Here are the effective electron mass and minimum direct gap of 8 crystals of three elements, as obtained from LDA calculations with CP2K. Before these calculations, the structures had been relaxed with PBEsol. The mean atomic mass is not a calculated result. It follows directly from the chemical formula.

\begin{tabular}{lrrrr}
\hline
crystal & structure & electron mass (mₑ) & minimum direct gap (eV) & mean atomic mass (u) \\
\hline
ScAlO3 & C2/m & 1.3 & 4.278 & 24 \\
LaSb5O12 & R-3m & 1.2 & 3.130 & 52 \\
LaScO3 & R32 & 0.8 & 3.942 & 46 \\
Y3AlO6 & R3 & 0.5 & 4.586 & 39 \\
Sc2InN3 & Cmcm & 0.5 & 1.242 & 41 \\
ScBiO3 & Cc & 0.5 & 2.625 & 60 \\
YIn3O6 & R3 & 0.3 & 2.036 & 53 \\
AlIn2N3 & Cm & 0.1 & 0.639 & 50 \\
\hline
\end{tabular}

There is a tendency for the effective electron mass to be larger where the minimum direct gap is larger. An exception to this is Y3AlO6 compared with LaSb5O12. Its minimum direct gap is larger (4.586 eV against 3.130 eV), and still its effective electron mass (0.5 mₑ) is smaller than that of LaSb5O12 (1.2 mₑ). The extremes of the effective electron mass are ScAlO3 at 1.3 mₑ and AlIn2N3 at 0.1 mₑ.